**Computed values for point defects in crystals that contain tin: distance to the site's neighbours and change in volume per atom**

For 14 point defects in crystals that contain tin, the distance to the site's neighbours and change in volume per atom were calculated with PBEsol using VASP 6.6.1, and the results are collected in the following table.

| crystal | crystal structure | defect | mean distance to neighbours (Å) | change in volume (%) |
|---|---|---|---|---|
| SnPbTeSe | R3m | 25% Cl | 3.0769 | 0.9 |
| MgCu4Sn | F-43m | Al-doped, cell of 24 atoms | 2.9019 | -0.7 |
| BaSrTiSnO6 | F-43m | La-doped, cell of 40 atoms | 2.7906 | 0.5 |
| CdSnS3 | R32 | Bi-doped, cell of 30 atoms | 2.7389 | 1.5 |
| HfSnTe2S2 | Imma | As-doped, cell of 24 atoms | 2.6748 | -2.2 |
| SrSnS3 | Pnma | 25% In | 2.6249 | -0.1 |
| SnGeSiC | R3m | Bi-doped, cell of 28 atoms | 2.4645 | 1.9 |
| Cu2ZnSnSe4 | I-42m | 12.5% Pt | 2.4464 | 0.9 |
| NaSnN | P6_3mc | 25% Sb | 2.2429 | 0.2 |
| GeSn3C2 | P3m1 | 25% N | 2.2331 | 1.3 |
| Si3SnC4 | R3m | P-doped, −0.5% biaxial strain in the (111) plane, cell of 32 atoms | 2.2260 | 1.4 |
| Ge3Sn3N8 | P-6 | Sb-doped, cell of 28 atoms | 2.0295 | 0.7 |
| Si2Ge3SnN8 | Imm2 | Al-doped, cell of 28 atoms | 2.0025 | 1.1 |
| Si4SnC5 | R3m | 20% N | 1.9099 | -0.9 |

The values of distance to the site's neighbours span the interval between Si4SnC5 with 20% N, at 1.9099 Å, and SnPbTeSe with 25% Cl, at 3.0769 Å. Sorting the crystals by distance to the site's neighbours reveals no consistent pattern in their change in volume per atom. Averaged over the 3 crystals that contain nitrogen, the distance to the site's neighbours is 2.0916 Å. For the remaining crystals the mean is 2.5534 Å.